**Calculated density of states near the Fermi level and degree of spin polarisation near the Fermi level of crystals that contain iron**

Calculated values of the density of states near the Fermi level and degree of spin polarisation near the Fermi level are reported for 7 crystals that contain iron. CP2K was used throughout, with LDA as the method. The atomic positions and cell parameters had been optimized with r2SCAN before these calculations were performed. The mean atomic mass was obtained from the formula and not from the calculations.

| crystal | structure | DOS within 0.2 eV of the Fermi level (states/eV per atom) | degree of spin polarisation (%) | mean atomic mass (u) |
|---|---|---|---|---|
| LaFeO3 | R-3c | 0.5 | 50 | 48.6 |
| AlFe3C | Pm-3m | 1.0 | 51 | 41.3 |
| Al3Fe4 | I4/mmm | 0.5 | 10 | 43.5 |
| LaFe2BiO6 | R3 | 0.6 | 49 | 55.6 |
| FeBO3 | R-3c | 0.4 | 25 | 22.9 |
| RbFeCl3 | P6_3/mmc | 1.1 | 100 | 49.5 |
| FeHO2 | Cmcm | 0.7 | 29 | 22.2 |

The highest degree of spin polarisation near the Fermi level in the table is found for RbFeCl3 (100 %), and the lowest for Al3Fe4 (10 %). In most cases, the degree of spin polarisation near the Fermi level is higher where the density of states near the Fermi level is higher. An exception is found for FeHO2 and LaFeO3. The density of states near the Fermi level of FeHO2 is higher (0.7 states/eV per atom against 0.5 states/eV per atom), yet its degree of spin polarisation near the Fermi level is lower (29 % against 50 %).